### Ionisation energy, minimum direct gap and electron affinity of films with (110) faces that contain sulfur

Using Quantum ESPRESSO with PBEsol, we computed the ionisation energy, minimum direct gap and electron affinity of 17 films with (110) faces that contain sulfur. The table summarizes the results.

| crystal | crystal structure | film | ionisation energy (eV) | minimum direct gap (eV) | electron affinity (eV) |
|---|---|---|---|---|---|
| Cd3Te2S(110) | – | 14 Å, S at the surface | 5.349 | 0.82 | 4.5 |
| NiS2(110) | Pa-3 | 3.9 Å | 5.480 | 0.18 | 5.3 |
| NaLaS2(110) | I4_1/amd | 8.1 Å | 4.737 | 2.48 | 2.3 |
| Ba3Sr2S5(110) | – | 11 Å, Sr at the surface | 4.142 | 1.61 | 2.5 |
| Cu4SO(110) | P-43m | 6.4 Å | 5.266 | 0.98 | 4.6 |
| AgGaS2(110) | I-42d | 10.0 Å | 5.966 | 1.69 | 4.3 |
| CsKS(110) | half-Heusler | 5.5 Å | 3.078 | 1.83 | 1.3 |
| Pb5Se4S(110) | I4/mmm | 6.1 Å | 4.397 | 1.17 | 3.2 |
| Pb3TeSeS(110) | I4mm | 9.3 Å | 4.432 | 0.67 | 3.8 |
| GeSnSeS(110) | Pmc2_1 | 8.8 Å | 4.942 | 1.05 | 4.0 |
| ZrSiSO3(110) | – | 9 Å, S at the surface | 6.476 | 2.24 | 4.4 |
| HfSnS4(110) | Imma | 10.2 Å | 6.229 | 1.13 | 5.1 |
| Cd2SeS(110) | – | 8 Å, S at the surface | 5.253 | 0.36 | 4.9 |
| KHS(110) | P2_1/m | 9.5 Å | 4.613 | 3.20 | 1.4 |
| SrS(110) | – | 8 Å, Sr at the surface | 4.212 | 2.31 | 1.9 |
| LaSO(110) | Cmce | 10.7 Å | 3.532 | 1.87 | 1.8 |
| Be3Te2S(110) | – | 12 Å, S at the surface | 5.117 | 1.77 | 3.6 |

Of all entries, KHS(110) has the largest minimum direct gap, at 3.20 eV, and NiS2(110) the smallest, at 0.18 eV. On the whole, entries whose minimum direct gap is larger show a smaller electron affinity. Compare ZrSiSO3(110) and Ba3Sr2S5(110): ZrSiSO3(110) has the larger minimum direct gap, 2.24 eV against 1.61 eV, yet its electron affinity of 4.4 eV is larger than the 2.5 eV found for Ba3Sr2S5(110). Likewise, the electron affinity of NaLaS2(110) is larger than that of CsKS(110) (2.3 eV against 1.3 eV), even though NaLaS2(110) has the larger minimum direct gap, 2.48 eV compared with 1.83 eV. Averaged over the 4 entries that contain selenium, the minimum direct gap is 0.81 eV. For the rest it is 1.70 eV.